# Table of Fermi velocity and density of states near the Fermi level for crystals that contain aluminium

9 crystals that contain aluminium listed. Their Fermi velocity and density of states near the Fermi level were calculated with r2SCAN, run in VASP 6.6.1. Structures were relaxed beforehand with a different method, PBE.

```
crystal,mean Fermi velocity (×10⁵ m/s),DOS within 0.2 eV of the Fermi level (states/eV per atom)
TaAl2Ni (I4/mmm),2.7,0.823
AlRuW (P3m1),4.1,0.718
MnAl2Ni (P4/mmm),4.7,0.472
Al2Co (CdI2 type),5.3,0.456
ZrAl3 (I4/mmm),6.4,0.320
AlTlNi2 (P4/mmm),6.8,0.457
AlPt (R-3m),10.2,0.257
AlCuAg (I4mm),11.5,0.215
AlAu2 (I4/mmm),12.2,0.244
```

Trend: higher Fermi velocity, lower density of states near the Fermi level. It holds for most rows, not all. AlTlNi2 and Al2Co go against this. Fermi velocity: 6.8 ×10⁵ m/s for AlTlNi2, 5.3 ×10⁵ m/s for Al2Co. Density of states near the Fermi level: 0.457 states/eV per atom for AlTlNi2, 0.456 states/eV per atom for Al2Co. So AlTlNi2 has the higher Fermi velocity but the higher density of states near the Fermi level. Average density of states near the Fermi level: 0.584 states/eV per atom over the 3 crystals that contain nickel, 0.368 states/eV per atom over all others. For density of states near the Fermi level, TaAl2Ni is at the top with 0.823 states/eV per atom and AlCuAg at the bottom with 0.215 states/eV per atom.